The table lists the Young's modulus, bulk modulus and volume per atom of 10 crystals that contain silicon, calculated with SevenNet-0+D3(BJ) in SevenNet 0.13.0.

| crystal | structure | Young's modulus (GPa) | bulk modulus (GPa) | volume per atom (Å³) |
|---|---|---|---|---|
| Zr2HfSiO8 | Immm | 216.75 | 205.00 | 11.6 |
| SnSiO4 | C222_1 | 34.08 | 13.61 | 15.6 |
| Sc2SiGeO7 | C2/m | 149.25 | 142.54 | 12.1 |
| La2SiGeO7 | Cm | 81.97 | 104.54 | 15.3 |
| Zr2SiSnO8 | Cmm2 | 245.43 | 213.00 | 11.5 |
| In4SiGe3O14 | R-3m | 217.86 | 213.22 | 10.5 |
| Na3AlSiSe | Ima2 | 26.14 | 27.99 | 24.0 |
| Be2SiSnN4 | Aem2 | 271.00 | 190.44 | 9.5 |
| Sc2SiGeO7 | Cm | 148.97 | 139.99 | 12.1 |
| Li2SiGeO5 | Cc | 95.71 | 70.57 | 12.0 |

Crystals with a larger volume per atom tend to have a lower Young's modulus. An exception to this tendency is Sc2SiGeO7 (C2/m): its volume per atom is larger than that of Li2SiGeO5 (12.1 Å³ against 12.0 Å³), yet its Young's modulus is higher (149.25 GPa against 95.71 GPa). Among the listed crystals, the volume per atom of Na3AlSiSe is largest and that of Be2SiSnN4 is smallest, with 24.0 Å³ and 9.5 Å³ respectively.